## Computed band gap and formation energy for a set of crystals of space group Cm that contain tin

Calculated values (PBE, VASP 6.6.1) of the band gap and formation energy are tabulated for 9 crystals of space group Cm that contain tin. The mean atomic mass is not a calculated result. It follows from the formula.

```
crystal,band gap (eV),mean atomic mass (u),formation energy (eV/atom)
ZnCdSn2PbSe5,0.2,102,-0.45
Zn2SnO3,0.8,50,-1.23
Si2GeSnC2,0.0,45,0.33
HfFe5Ge2Sn2,0.0,84,-0.04
SiGe2SnS5,0.6,50,-0.25
Si6Ge5Sn,0.2,54,0.05
SiGe5Sn6,0.0,92,0.06
Zn4Ge3SnO12,2.0,40,-1.49
MgCdSn3Se5,0.4,89,-0.58
```

Averaged over the 3 crystals that contain zinc, the band gap is 1.0 eV. Over the remaining crystals it is 0.2 eV. Where the formation energy is higher, the band gap is mostly smaller. Against the tendency, the band gap of SiGe2SnS5 is larger than that of ZnCdSn2PbSe5 (0.6 eV against 0.2 eV), although SiGe2SnS5 has the higher formation energy (−0.25 eV/atom against −0.45 eV/atom). Measured band gaps are usually larger than those calculated with PBE.